The following 8 crystals of the WC type were calculated with PBE in ABINIT, and the table reports their lattice parameter a and density. The mean atomic mass requires no calculation beyond the chemical formula of each crystal.

| crystal | a (Å) | density (g/cm³) | mean atomic mass (u) |
|---|---|---|---|
| PtRu | 2.7708 | 16.68 | 148 |
| CuPt | 2.7323 | 15.24 | 129 |
| SnSb | 3.3609 | 7.20 | 120 |
| WP | 3.2458 | 12.17 | 107 |
| WC | 2.9225 | 15.44 | 98 |
| TaC | 3.0516 | 13.79 | 96 |
| HfC | 3.2361 | 11.98 | 95 |
| ZrTi | 3.1058 | 5.63 | 70 |

The lattice parameters a range from 2.7323 Å for CuPt to 3.3609 Å for SnSb. Crystals with a higher density tend to have a smaller lattice parameter a, although the trend is not without exceptions. One departure concerns WP and ZrTi. The density is 12.17 g/cm³ for WP and 5.63 g/cm³ for ZrTi, while the lattice parameter a is 3.2458 Å and 3.1058 Å respectively, so the lattice parameter a of WP is larger despite the higher density.